Computed formation energy and mean nearest-neighbour distance for crystals that contain titanium

Using GPAW with PBEsol, the formation energy and mean nearest-neighbour distance were calculated for 18 crystals that contain titanium, and the results are collected below.

```
crystal,formation energy (eV/atom),mean nearest-neighbour distance (Å)
NaScTi2O6 (P4/mmm),-2.8471,2.0469
TiAl2W3C2 (P3m1),-0.2770,2.2677
Ti2NbAl12Mo (Pmmm),-0.3898,2.6839
ZrTi2Pb3O9 (P4mm),-2.4125,2.0400
TiSn3Te3SeS4 (Cm),-0.4717,2.5886
Ti3Co (Cu3Au type),-0.0251,2.7386
HfTiCN (P3m1),-1.2202,2.1903
TiWSi (P-62m),-0.5154,2.5440
CaTi2PbO6 (I-42m),-2.7702,2.0694
TiMn2Sn (Ama2),-0.0549,2.4979
CaZrTiPbO6 (Pm),-2.8351,2.0093
ZrTiN2 (P4/mmm),-1.8629,2.1976
TiAlMoC (P-3m1),-0.5135,2.2620
TiSiP2O (Cc),-0.9331,1.9227
TiCu9Pt2 (P4/mmm),-0.0806,2.5923
La2MgTiO6 (P2_1/c),-3.3377,2.0553
Ti2MnRh (P4/mmm),-0.6462,2.5735
Na8TiSiO8 (P1),-2.1082,1.9970
```

In terms of mean nearest-neighbour distance, Ti3Co (2.7386 Å) and TiSiP2O (1.9227 Å) mark the two ends of the range. As a rule, though not without exception, the crystals with a larger mean nearest-neighbour distance also show a higher formation energy. CaTi2PbO6 and TiSiP2O run against this tendency. The mean nearest-neighbour distance of CaTi2PbO6 is larger (2.0694 Å against 1.9227 Å), yet its formation energy is lower (−2.7702 eV/atom against −0.9331 eV/atom). A further exception concerns La2MgTiO6 and Na8TiSiO8. La2MgTiO6 has the larger mean nearest-neighbour distance (2.0553 Å against 1.9970 Å), yet its formation energy (−3.3377 eV/atom) is lower than that of Na8TiSiO8 (−2.1082 eV/atom). It should be borne in mind that such calculations do not show whether every crystal listed can be synthesised. Some are known only as computed structures.